This table gathers density, band gap and mean nearest-neighbour distance for 8 crystals of space group R-3m that contain silver. All of them came from r2SCAN+rVV10 calculations run in the unnamed plane-wave code.

<table>
<tr><th>crystal</th><th>density (g/cm³)</th><th>band gap (eV)</th><th>mean nearest-neighbour distance (Å)</th></tr>
<tr><td>InAg</td><td>9.13</td><td>0.00</td><td>2.9567</td></tr>
<tr><td>AgMo</td><td>10.55</td><td>0.00</td><td>2.7443</td></tr>
<tr><td>NiAgO2</td><td>7.37</td><td>0.00</td><td>1.9757</td></tr>
<tr><td>AgSn2</td><td>7.66</td><td>0.00</td><td>2.8458</td></tr>
<tr><td>InAgO2</td><td>7.26</td><td>0.72</td><td>2.1002</td></tr>
<tr><td>Cu3AgO2</td><td>6.59</td><td>0.93</td><td>1.8846</td></tr>
<tr><td>GaAgO2</td><td>7.35</td><td>1.10</td><td>2.0139</td></tr>
<tr><td>LaAgO2</td><td>6.02</td><td>3.30</td><td>2.1307</td></tr>
</table>

The 5 crystals that contain oxygen had a mean band gap of 1.21 eV, the rest one of 0.00 eV. The density and the band gap tended to move in opposite directions in this table. One exception was GaAgO2 compared with InAgO2. Its density was higher, at 7.35 g/cm³ versus 7.26 g/cm³, but its band gap, at 1.10 eV, was larger than the 0.72 eV of InAgO2.